For each of 9 sheets that contain tin the table gives electron affinity, ionisation energy and band gap from HSE06@PBE calculations run in GPAW. The calculations use structures relaxed previously with PBE+D3(BJ).

```
crystal                      form  electron affinity (eV)  ionisation energy (eV)  band gap (eV)
BaSnF4                   2 layers                    1.94                    6.31            4.4
SnO                  single layer                    2.69                    6.04            3.4
SnPbI4               single layer                    3.51                    6.33            2.8
SnS2       turned 180°, S over Sn                    5.07                    7.29            2.2
HgSnSe2              single layer                    4.00                    5.96            2.0
GeSnS4                   2 layers                    5.41                    7.02            1.6
ZrSnSe3S             single layer                    4.86                    6.45            1.6
SnSe2     turned 180°, Se over Se                    5.17                    6.38            1.2
HfSn2Se6                 2 layers                    5.36                    6.27            0.9
```

- A larger band gap generally goes with a smaller electron affinity here, though not in every case.
- Not every pair fits. Although the band gap of GeSnS4 is larger than that of SnSe2 (1.6 eV, 1.2 eV), its electron affinity, 5.41 eV, is larger than the 5.17 eV of SnSe2.
- The 4 crystals that contain selenium have a mean band gap of 1.4 eV, the others one of 2.9 eV.
- The band gap is largest for BaSnF4 (4.4 eV) and smallest for HfSn2Se6 (0.9 eV).